Below are PET-OMat-S results for 8 point defects in crystals that contain zirconium. The calculations were run in UPET and give the distance to the site's neighbours and change in volume per atom of each crystal.

```json
[
  {"crystal": "Zr2Hf5N7", "crystal structure": "R-3m", "defect": "14.3% C", "mean distance to neighbours (Å)": 2.2838, "change in volume (%)": 1.1},
  {"crystal": "ZrHf7C8", "crystal structure": "P4/mmm", "defect": "6.25% S", "mean distance to neighbours (Å)": 2.4728, "change in volume (%)": 2.4},
  {"crystal": "Zr2TiGeO8", "crystal structure": "Pmmm", "defect": "16.7% La", "mean distance to neighbours (Å)": 2.3196, "change in volume (%)": 3.5},
  {"crystal": "ZrHf4NbN6", "crystal structure": "P3m1", "defect": "8.33% Pb", "mean distance to neighbours (Å)": 2.5073, "change in volume (%)": 2.7},
  {"crystal": "ZrSiO4", "crystal structure": "I4_1/a", "defect": "V-doped, cell of 24 atoms", "mean distance to neighbours (Å)": 2.1568, "change in volume (%)": -2.6},
  {"crystal": "ZrHf4C5", "crystal structure": "R-3m", "defect": "20% B", "mean distance to neighbours (Å)": 2.4402, "change in volume (%)": 2.4},
  {"crystal": "ZrTiN2", "crystal structure": "P4/mmm", "defect": "12.5% Hf", "mean distance to neighbours (Å)": 2.1993, "change in volume (%)": -0.3},
  {"crystal": "ZrO2", "crystal structure": "P2_1/c", "defect": "6.25% N", "mean distance to neighbours (Å)": 2.2182, "change in volume (%)": 0.3}
]
```

Sorting by change in volume per atom roughly sorts the crystals by distance to the site's neighbours as well. Where the change in volume per atom is larger, the distance to the site's neighbours is usually larger. The trend does not hold for Zr2TiGeO8 with 16.7% La and ZrHf7C8 with 6.25% S. Zr2TiGeO8 with 16.7% La has a larger change in volume per atom than ZrHf7C8 with 6.25% S (3.5 % and 2.4 %). Its distance to the site's neighbours of 2.3196 Å is still smaller than the 2.4728 Å of ZrHf7C8 with 6.25% S. Splitting the table helps here. The 4 crystals that contain hafnium average 2.1 % in change in volume per atom, and the rest average 0.2 %.